### Maximum atomic spin moment and maximum gap near the Fermi level for a set of point defects in crystals that contain oxygen

We consider 9 point defects in crystals that contain oxygen. Their maximum atomic spin moment and maximum gap near the Fermi level, given in the table, are results of vdW-DF2 calculations carried out in SIESTA. Before these calculations, the structures were relaxed with a different method, PBE.

| crystal | crystal structure | defect | max. spin moment of an atom (μB) | max. gap near the Fermi level (eV) |
|---|---|---|---|---|
| BiFeO3 | R3c | Cd-doped, cell of 30 atoms | 3.8 | 0.3 |
| NaMnO2 | P2/c | O interstitial, cell of 33 atoms | 3.4 | 1.4 |
| Li2NbSbO6 | R-3 | Sb vacancy, cell of 39 atoms | 1.0 | 1.4 |
| Si3GeO8 | Cmmm | 12.5% N | 0.8 | 1.5 |
| Y2SiGeO7 | Cm | N-doped, cell of 33 atoms | 0.8 | 2.7 |
| HfTiO4 | Cm | 4.17% N | 0.7 | 1.7 |
| LaYNb2O8 | C2 | N-doped, cell of 24 atoms | 0.7 | 2.3 |
| Mg2ZnCdO4 | P4mm | Cu-doped, cell of 32 atoms | 0.5 | 0.4 |
| ZnCdO2 | P3m1 | Cd vacancy, cell of 35 atoms | 0.4 | 0.2 |

The maximum gap near the Fermi level ranges from 0.2 eV for the Cd vacancy in ZnCdO2 to 2.7 eV for N-doped Y2SiGeO7. No clear tendency links the maximum gap near the Fermi level with the maximum atomic spin moment in this set of crystals.